**Crystals that contain manganese: calculated net spin moment per atom and band gap**

The following table gives the net spin moment per atom and band gap for 12 crystals that contain manganese. These values come from revPBE calculations carried out in Quantum ESPRESSO. The geometries entering these calculations had been relaxed with PBE.

| crystal | structure | net moment per atom (μB) | band gap (eV) |
|---|---|---|---|
| Mg2Mn4SeS5 | P3m1 | 1.67 | 0.46 |
| MnFe2Ni7Pt2 | Pmmm | 1.22 | 0.00 |
| MgMn4O8 | F-43m | 0.77 | 0.00 |
| Na2MnCl4 | Pbam | 0.71 | 2.22 |
| LiNbMnO4 | P4_322 | 0.71 | 1.27 |
| MnNiF4 | Cmmm | 0.50 | 0.64 |
| Na4MnNiCl8 | P2/m | 0.50 | 0.65 |
| MnIrBi2O6 | P4mm | 0.43 | 0.00 |
| Mn3CrO6 | R3 | 0.30 | 0.00 |
| Ba2MnHgO4 | P4/mmm | 0.00 | 0.20 |
| CaMn2O4 | Fddd | 0.00 | 1.62 |
| Mn2CdO4 | Fddd | 0.00 | 0.94 |

Ordering the crystals by net spin moment per atom does not produce a recognizable trend in the band gap. The mean net spin moment per atom is 0.32 μB among the 7 crystals that contain oxygen and 0.92 μB among the rest.